Here are 7 crystals of two elements together with their bulk modulus, Fermi velocity and density of states near the Fermi level. These values are calculated, not measured: the method is PBE+D3(BJ), and the program is GPAW 26.7.0.

| crystal | structure | bulk modulus (GPa) | mean Fermi velocity (×10⁵ m/s) | DOS within 0.2 eV of the Fermi level (states/eV per atom) |
|---|---|---|---|---|
| InP | rock salt | 84 | 7.3 | 0.520 |
| RuSe2 | CdI2 type | 71 | 3.0 | 1.224 |
| InS | rock salt | 64 | 7.8 | 0.489 |
| AuSe3 | P4/mmm | 64 | 11.2 | 0.441 |
| InSe | rock salt | 57 | 8.6 | 0.488 |
| TaSe2 | CdI2 type | 50 | 5.7 | 0.484 |
| GaS | P6_3/mmc | 35 | 6.6 | 0.374 |

- There is a clear tendency here: where the density of states near the Fermi level is higher, the bulk modulus is usually higher too.
- An exception appears with InSe and AuSe3. Although InSe has the higher density of states near the Fermi level (0.488 states/eV per atom against 0.441 states/eV per atom), its bulk modulus of 57 GPa is lower than the 64 GPa of AuSe3.
- If we pick out the 3 crystals that contain indium, their mean bulk modulus is 68 GPa, compared with 55 GPa for the remaining ones.
- Of all the crystals listed, InP has the highest bulk modulus, 84 GPa, while GaS has the lowest, 35 GPa.